Calculations with revTPSS in VASP give the maximum atomic spin moment, density of states near the Fermi level and degree of spin polarisation near the Fermi level of the 7 crystals of two elements listed here. The crystal structures had been relaxed with PBEsol before these calculations. The column for mean atomic mass is derived from the formula rather than from the calculations.

| crystal | max. spin moment of an atom (μB) | DOS within 0.2 eV of the Fermi level (states/eV per atom) | degree of spin polarisation (%) | mean atomic mass (u) |
|---|---|---|---|---|
| HoAs (rock salt) | 3.7 | 0.471 | 65.7 | 119.9 |
| Fe2Pb (P6_3/mmc) | 2.7 | 0.880 | 64.4 | 106.3 |
| FeNi (R-3m) | 2.5 | 0.827 | 59.6 | 57.3 |
| Fe3Ge (P6_3/mmc) | 2.2 | 0.549 | 23.1 | 60.0 |
| Fe3Ni (Cu3Au type) | 2.1 | 1.265 | 5.7 | 56.6 |
| CoPt (R-3m) | 1.9 | 0.957 | 62.4 | 127.0 |
| VO2 (rutile) | 1.0 | 0.445 | 99.2 | 27.6 |

Of the crystals in the table, Fe3Ni has the highest density of states near the Fermi level at 1.265 states/eV per atom, and VO2 has the lowest, at 0.445 states/eV per atom. Crystals with a higher density of states near the Fermi level tend to have a lower degree of spin polarisation near the Fermi level. One counterexample is Fe2Pb, whose density of states near the Fermi level of 0.880 states/eV per atom is higher than that of Fe3Ge (0.549 states/eV per atom), although its degree of spin polarisation near the Fermi level, 64.4 %, is higher than the 23.1 % of Fe3Ge. Grouping the table shows a mean density of states near the Fermi level of 0.880 states/eV per atom among the 4 crystals that contain iron and of 0.624 states/eV per atom among the remainder.